For 10 crystals that contain vanadium, net spin moment per atom and formation energy were computed at the LDA level with Quantum ESPRESSO 7.5, as listed below. The mean atomic mass is derived from the composition alone, not from the calculations.

| crystal | structure | net moment per atom (μB) | formation energy (eV/atom) | mean atomic mass (u) |
|---|---|---|---|---|
| BaCaVO4 | I4mm | 0.1 | −3.064 | 41.8 |
| TiVO3 | R3c | 0.2 | −2.986 | 29.4 |
| TaNbV2O8 | C2/m | 0.3 | −2.872 | 42.0 |
| Mg2VO4 | spinel | 0.1 | −2.862 | 23.4 |
| TiV2WO8 | Cmmm | 0.3 | −2.812 | 38.5 |
| VOF | P2_1/c | 0.7 | −2.672 | 28.6 |
| V4ZnCdO8 | F-43m | 0.1 | −2.270 | 36.4 |
| V2Mn2O7 | C2/m | 0.9 | −2.270 | 29.4 |
| VIr3O8 | C2/m | 0.0 | −1.554 | 63.0 |
| VPd3 | Cu3Au type | 0.3 | −0.244 | 92.6 |

Mean atomic mass and net spin moment per atom look unrelated across these entries. The net spin moment per atom ranges from 0.0 μB for VIr3O8 to 0.9 μB for V2Mn2O7.